Below are 14 crystals of space group R3m with their density, longitudinal speed of sound and transverse speed of sound. All values were calculated with PET-MAD-S 1.6 using UPET 0.3.1.

\begin{tabular}{lrrr}
\hline
crystal & density (g/cm³) & longitudinal speed of sound (km/s) & transverse speed of sound (km/s) \\
\hline
Y2Sc4InN7 & 5.5 & 8.0 & 4.9 \\
VGaC2 & 5.0 & 7.1 & 3.6 \\
NbMoSiC & 7.0 & 6.9 & 3.5 \\
VWCN & 11.2 & 6.2 & 3.3 \\
AlGa4As2P3 & 4.3 & 5.6 & 3.2 \\
Ga3In2P5 & 4.4 & 5.4 & 3.0 \\
InSiP & 4.1 & 5.4 & 3.0 \\
AlInAs2 & 4.7 & 4.7 & 2.6 \\
Ca2AuN & 6.0 & 4.2 & 2.3 \\
Hf4SeS7 & 6.0 & 3.8 & 2.2 \\
AlGa3InSb5 & 5.3 & 3.9 & 2.2 \\
Si4Ge4PbC & 4.9 & 4.5 & 2.1 \\
GaIn3Sb3P & 5.4 & 3.8 & 2.1 \\
Sr2ZnPt & 5.4 & 3.2 & 1.7 \\
\hline
\end{tabular}

No clear link between the density and the transverse speed of sound appears in these data. VWCN has the highest density (11.2 g/cm³), while InSiP has the lowest density (4.1 g/cm³). Splitting the table, the 3 crystals that contain nitrogen give a mean density of 7.6 g/cm³, and the rest give 5.1 g/cm³. Y2Sc4InN7 and Sr2ZnPt have nearly the same density (5.5 g/cm³ and 5.4 g/cm³) but clearly different transverse speed of sound: 4.9 km/s against 1.7 km/s.